The table below lists the distance to the site's neighbours and maximum gap near the Fermi level of 16 indium-doped crystals, all calculated with PBE in VASP.

| crystal | crystal structure | defect | mean distance to neighbours (Å) | max. gap near the Fermi level (eV) |
|---|---|---|---|---|
| ZrSn2S6 | – | In-doped, sheet, cell of 27 atoms | 2.67 | 1.008 |
| TiSnO4 | I-4m2 | In-doped, cell of 30 atoms | 2.17 | 2.213 |
| ScF3 | ReO3 type | In-doped, cell of 32 atoms | 2.08 | 5.819 |
| TiGeSn2Se8 | P-4 | In-doped, cell of 24 atoms | 2.63 | 0.932 |
| Si3Ge3N8 | Imm2 | In-doped, cell of 28 atoms | 2.08 | 2.256 |
| GaAl3As4 | Pm | In-doped, cell of 32 atoms | 2.64 | 1.083 |
| MnHgTe2 | P-4m2 | In-doped, cell of 32 atoms | 2.89 | 0.564 |
| Si4SnC5 | R3m | In-doped, cell of 40 atoms | 2.15 | 0.930 |
| GaN | zinc blende | In-doped, cell of 32 atoms | 2.14 | 1.343 |
| CdSO4 | Pmn2_1 | In-doped, cell of 24 atoms | 2.45 | 1.762 |
| AlGaO3 | R3c | In-doped, cell of 40 atoms | 2.16 | 3.379 |
| Si7Ge3 | C2 | In-doped, cell of 30 atoms | 2.56 | 0.482 |
| Mg2Zn3CdO6 | P3m1 | In-doped, cell of 48 atoms | 2.28 | 0.977 |
| CdTe | wurtzite | In-doped, cell of 36 atoms | 2.95 | 0.453 |
| MgZnSe2 | R-3m | In-doped, cell of 28 atoms | 2.80 | 0.202 |
| Al2Ga2GeO8 | C2/m | In-doped, cell of 26 atoms | 2.16 | 2.596 |

Of the crystals in the table, In-doped ScF3 has the largest maximum gap near the Fermi level, at 5.819 eV, and In-doped MgZnSe2 has the smallest maximum gap near the Fermi level, at 0.202 eV. On the whole, the distance to the site's neighbours goes down as the maximum gap near the Fermi level goes up: where the maximum gap near the Fermi level is larger, the distance to the site's neighbours tends to be smaller. The tendency does not hold everywhere. Compare In-doped CdSO4 and In-doped Si4SnC5: the maximum gap near the Fermi level is 1.762 eV for In-doped CdSO4 and 0.930 eV for In-doped Si4SnC5, while the distance to the site's neighbours is 2.45 Å for In-doped CdSO4 and 2.15 Å for In-doped Si4SnC5, so the distance to the site's neighbours of In-doped CdSO4 is larger.